**Calculated ionisation energy and minimum direct gap of films with (11-20) faces**

This table contains ionisation energy and minimum direct gap of 15 films with (11-20) faces, computed at the PBEsol level with VASP. Before these calculations, the structures were relaxed with PBE.

```
crystal            crystal structure                     film  ionisation energy (eV)  minimum direct gap (eV)
ScInN2(11-20)                   R-3m                    9.9 Å                     4.3                     0.38
GaIn2Sb2As(11-20)               P3m1                    9.0 Å                     4.7                     0.73
GaInSbAs(11-20)                 P3m1                    8.7 Å                     4.9                     0.94
ZnSiAsP(11-20)                   R3m                    7.8 Å                     5.0                     0.25
Al2InN3(11-20)                     –  10 Å, In at the surface                     5.3                     1.10
SiGeSn2(11-20)                  P3m1          4.3 Å, H-capped                     5.3                     2.52
Tl3ICl2(11-20)                 P-6m2                    9.2 Å                     5.4                     2.52
AlIn4P5(11-20)                   R3m                    6.2 Å                     5.4                     0.80
ZnHg4Se5(11-20)                  R3m                    8.7 Å                     5.5                     0.71
Zn3TeSeS(11-20)                 P3m1                    8.2 Å                     5.6                     1.74
Al2Ga3P5(11-20)                  R3m                    3.9 Å                     5.8                     2.07
Mg4Te3Se(11-20)                 P3m1                   11.3 Å                     5.9                     2.41
Ba2ScTaS6(11-20)                 R-3                   14.1 Å                     5.9                     0.94
BN(11-20)                   wurtzite                    5.1 Å                     6.6                     3.84
Li2HfF6(11-20)                 P-31m                   10.1 Å                     7.6                     4.72
```

Crystals with a larger minimum direct gap mostly have a higher ionisation energy as well. An exception is seen for SiGeSn2(11-20) and Ba2ScTaS6(11-20): SiGeSn2(11-20) has the larger minimum direct gap of the two (2.52 eV against 0.94 eV), yet its ionisation energy is lower (5.3 eV against 5.9 eV). Li2HfF6(11-20) shows the largest minimum direct gap of the table and ZnSiAsP(11-20) the smallest. The mean minimum direct gap is 0.79 eV for the 5 crystals that contain indium and 2.17 eV for all others.